# Computed elastic constant C33 and Young's modulus of selected crystals that contain aluminium

The elastic constant C33 and Young's modulus shown for the following 13 crystals that contain aluminium were obtained by calculation, with PET-MAD-S 1.6 as the method and UPET as the code.

| crystal | structure | C33 (GPa) | Young's modulus (GPa) |
|---|---|---|---|
| Al3In3Sb5P | P3m1 | 99.56 | 63 |
| Al2GaInSb4 | R3m | 93.75 | 63 |
| AlCu2Ag | P3m1 | 195.84 | 78 |
| ZnAl7 | R-3m | 133.95 | 88 |
| AlIn2P3 | I-4m2 | 100.17 | 92 |
| AlCuSn2P4 | I-4 | 102.86 | 92 |
| AlInB2Sb4 | P-4m2 | 119.64 | 93 |
| Al3B3Sb5P | P3m1 | 177.32 | 112 |
| Al4CuPt | R-3m | 192.60 | 125 |
| Al4In2PN5 | P3m1 | 300.06 | 159 |
| Y2AlN3 | P-3m1 | 365.45 | 223 |
| HfTaAlC | P-3m1 | 280.94 | 281 |
| AlB5P5N | P31m | 438.88 | 314 |

The elastic constant C33 ranges from 93.75 GPa for Al2GaInSb4 to 438.88 GPa for AlB5P5N. On the whole, the elastic constant C33 and the Young's modulus rise together: a higher elastic constant C33 mostly goes with a higher Young's modulus. Compare AlCu2Ag with AlInB2Sb4: the elastic constant C33 is 195.84 GPa for AlCu2Ag and 119.64 GPa for AlInB2Sb4, so AlCu2Ag has the higher elastic constant C33. Its Young's modulus, however, is lower, 78 GPa against 93 GPa. The 3 crystals that contain nitrogen have a mean elastic constant C33 of 368.13 GPa, while the others have a mean of 149.66 GPa.